## The Debye temperature, longitudinal speed of sound and formation energy of crystals of space group Pm, as calculated

For 17 crystals of space group Pm, I calculated the Debye temperature, longitudinal speed of sound and formation energy with MACE-MPA-0 in MACE, and the results are in the table below.

```
crystal       elastic Debye temperature (K)  longitudinal speed of sound (km/s)  formation energy (eV/atom)
Sc3Al3Ga2N8                          599.96                                 7.8                       -1.25
Ti2V2Si3Ge                           570.36                                 7.1                       -0.55
Zr2TiWSi4                            476.99                                 6.3                       -0.65
Al4SbPN2                             427.33                                 6.6                       -0.69
Ti3IrSi4                             421.74                                 5.9                       -0.63
Co2Ni2SiGe3                          418.95                                 5.6                       -0.33
FeNi2Pt                              396.75                                 5.2                       -0.14
CoPtIr2Si4                           391.13                                 5.4                       -0.66
VCo3Ni2SiGe2                         370.22                                 5.5                       -0.26
Mg3Cu5O8                             333.10                                 5.8                       -1.36
PdIr3SiGe3                           312.56                                 4.5                       -0.45
PdPtSiGe                             294.48                                 4.5                       -0.54
PdPt3Si2Ge2                          280.78                                 4.4                       -0.57
InBAsP                               266.29                                 4.5                        0.09
Mg4TeSe2S                            251.52                                 4.6                       -1.18
Au3Pd5Sn8                            179.79                                 3.4                       -0.39
SnPbTeS                              140.20                                 2.5                       -0.38
```

Where the longitudinal speed of sound is higher, the Debye temperature tends to be higher too. Against this, Mg3Cu5O8 has a higher longitudinal speed of sound than FeNi2Pt (5.8 km/s against 5.2 km/s), while its Debye temperature is lower: 333.10 K against 396.75 K.